## Calculated surface energy, electron affinity, ionisation energy and minimum direct gap, films with (10-10) faces

The following table holds surface energy, electron affinity, ionisation energy and minimum direct gap of 9 films with (10-10) faces, as computed with PBEsol in GPAW.

```
crystal         crystal structure    film  surface energy (J/m²)  electron affinity (eV)  ionisation energy (eV)  minimum direct gap (eV)
CdTe(10-10)              wurtzite  15.9 Å                  0.243                    4.16                   5.270                     1.11
ZnTe(10-10)                P6_3mc   3.7 Å                  0.284                    3.48                   5.435                     1.96
CdSe(10-10)              wurtzite  18.6 Å                  0.309                    4.77                   5.680                     0.91
InSb(10-10)              wurtzite  12.0 Å                  0.389                    4.00                   4.563                     0.57
AlSb(10-10)              wurtzite  15.1 Å                  0.577                    3.74                   4.721                     1.10
HgS(10-10)                 P3_221   8.3 Å                  0.641                    4.53                   5.774                     1.24
NaLi2H3(10-10)              P-3m1   5.3 Å                  0.683                    2.08                   4.579                     3.00
AlAs(10-10)              wurtzite  13.9 Å                  0.711                    3.96                   5.359                     1.56
NbSiC2(10-10)              P6_3mc   5.5 Å                  1.784                    4.97                   5.126                     0.41
```

For the surface energy, NbSiC2(10-10) leads the table with 1.784 J/m², and CdTe(10-10) comes last with 0.243 J/m². Comparing the surface energy with the ionisation energy across the table reveals no clear pattern.